Calculated minimum direct gap, electron affinity, mean nearest-neighbour distance and ionisation energy for films with (11-20) faces

We calculated the minimum direct gap, electron affinity, mean nearest-neighbour distance and ionisation energy of 13 films with (11-20) faces with PBE in VASP, and the table collects the results.

```
crystal             crystal structure                    film  minimum direct gap (eV)  electron affinity (eV)  mean nearest-neighbour distance (Å)  ionisation energy (eV)
BN(11-20)                    wurtzite                  11.5 Å                     4.29                   2.710                                1.523                   6.698
GaAlN2(11-20)                     R3m                   7.9 Å                     1.79                   3.794                                1.870                   5.588
ZnCdO2(11-20)                    P3m1                   3.4 Å                     1.49                   4.412                                1.946                   5.872
MgO(11-20)                   P6_3/mmc                   8.8 Å                     2.99                   2.283                                2.002                   5.277
GaBSb2(11-20)                     R3m                   4.0 Å                     1.04                   4.112                                2.328                   5.000
Al2AsP(11-20)                    P3m1                   6.0 Å                     1.40                   4.458                                2.375                   5.557
MgPbSeS(11-20)                    R3m                   4.0 Å                     2.67                   2.834                                2.543                   5.322
CdHgAsI(11-20)                    R3m                   6.9 Å                     1.49                   4.027                                2.619                   5.517
Mg2Sn2BiAs3(11-20)                  –  9 Å, Bi at the surface                     0.34                   4.340                                2.627                   4.684
InAuTeSe(11-20)                   R3m                   6.8 Å                     0.30                   4.585                                2.652                   4.886
GaInSb2(11-20)                    R3m                   4.5 Å                     1.29                   3.829                                2.701                   4.838
Ge4SnTe4S(11-20)                  R3m                   4.2 Å                     0.85                   3.919                                2.713                   4.714
CdTe(11-20)                  wurtzite                   7.0 Å                     1.76                   3.730                                2.812                   5.489
```

The highest ionisation energy belongs to BN(11-20), at 6.698 eV. The lowest belongs to Mg2Sn2BiAs3(11-20), at 4.684 eV. Crystals with a higher ionisation energy mostly have a larger minimum direct gap as well. The tendency does not hold for ZnCdO2(11-20) and MgO(11-20). Although ZnCdO2(11-20) has the higher ionisation energy, 5.872 eV compared with 5.277 eV, its minimum direct gap of 1.49 eV is smaller than the 2.99 eV of MgO(11-20).